# Degree of spin polarisation near the Fermi level and maximum atomic spin moment of crystals of space group C2

I ran PBEsol calculations in VASP for 11 crystals of space group C2 and collected their degree of spin polarisation near the Fermi level and maximum atomic spin moment in the table below.

| crystal | degree of spin polarisation (%) | max. spin moment of an atom (μB) |
|---|---|---|
| CrCdSi | 13.2 | 0.727 |
| CrSiPb | 13.9 | 2.127 |
| Fe3Ni3C2 | 30.3 | 1.974 |
| Fe2NCl | 40.7 | 1.631 |
| MnCrP8 | 50.8 | 0.907 |
| FeNi | 57.1 | 2.562 |
| CoCu | 63.2 | 1.621 |
| Co3NiCu4 | 68.2 | 1.574 |
| CoNiCu | 72.8 | 1.631 |
| CoNi3Pd2 | 78.2 | 1.921 |
| HfV2O6 | 86.5 | 0.925 |

FeNi has the largest maximum atomic spin moment in the table, at 2.562 μB, and CrCdSi the smallest maximum atomic spin moment, at 0.727 μB. Knowing the degree of spin polarisation near the Fermi level of a crystal in this set tells me little about its maximum atomic spin moment. I split the table into the 3 crystals that contain iron and the remainder. The mean maximum atomic spin moment is 2.056 μB in the first group and 1.429 μB in the second.